For 9 point defects in crystals that contain tungsten, distance to the site's neighbours and maximum gap near the Fermi level were computed. The method was PBEsol, and the program was VASP 6.6.1. The table shows the results.

| crystal | crystal structure | defect | mean distance to neighbours (Å) | max. gap near the Fermi level (eV) |
|---|---|---|---|---|
| K2WO4 | C2/m | Nb-doped, cell of 28 atoms | 1.85 | 4.31 |
| WMoSeS3 | – | 16.7% Sc, sheet | 2.53 | 1.06 |
| WMoS4 | – | 25% Bi, sheet | 2.69 | 0.53 |
| WSeS | – | 25% As, sheet | 2.56 | 1.47 |
| WPbO4 | P2_13 | Bi-doped, cell of 24 atoms | 2.04 | 1.95 |
| TiWO5 | Pmc2_1 | Ta-doped, cell of 28 atoms | 1.93 | 2.34 |
| W3MoO12 | P4 | 8.33% F | 2.02 | 0.39 |
| WMoTeS3 | – | 16.7% Ta, sheet | 2.43 | 1.55 |
| Li2ZrWO6 | R3 | Ta-doped, cell of 40 atoms | 1.99 | 3.06 |

The maximum gap near the Fermi level is largest for Nb-doped K2WO4 (4.31 eV) and smallest for W3MoO12 with 8.33% F (0.39 eV). A larger distance to the site's neighbours mostly goes with a smaller maximum gap near the Fermi level. WSeS with 25% As does not follow this. Its distance to the site's neighbours is larger than that of W3MoO12 with 8.33% F, 2.56 Å against 2.02 Å. Yet its maximum gap near the Fermi level is larger: 1.47 eV against 0.39 eV. For the 4 crystals that contain molybdenum, the maximum gap near the Fermi level averages 0.88 eV. For the remaining crystals it averages 2.63 eV.